Each row of the table is one of 8 single layers, and the columns give the work function and density of states near the Fermi level. These values were obtained by calculation with PBE in SIESTA. Before these calculations, the crystal structures had been relaxed with a different method, PBEsol.

| crystal | work function (eV) | DOS within 0.2 eV of the Fermi level (states/eV per atom) |
|---|---|---|
| TiSeS | 5.42 | 0.19 |
| Ta2SnSe2S4 | 5.28 | 0.25 |
| Hf3VS8 | 5.76 | 0.34 |
| TiClO | 4.95 | 0.49 |
| VClO | 5.09 | 0.76 |
| ZnPd5Br2 | 4.83 | 0.84 |
| CoPd5Br2 | 4.81 | 1.17 |
| NiPd5Br2 | 4.84 | 1.64 |

In this table, density of states near the Fermi level and work function tend to pull against each other, with a higher density of states near the Fermi level in most cases pairing with a smaller work function. Hf3VS8 and TiSeS run against this tendency. Hf3VS8 has the higher density of states near the Fermi level of the two (0.34 states/eV per atom and 0.19 states/eV per atom), while its work function is larger (5.76 eV and 5.42 eV).

Averaged over the 3 crystals that contain palladium, the density of states near the Fermi level is 1.22 states/eV per atom, compared with 0.41 states/eV per atom for the remaining crystals. Scanning the density of states near the Fermi level column, you will find the largest value for NiPd5Br2, at 1.64 states/eV per atom, and the smallest for TiSeS, at 0.19 states/eV per atom.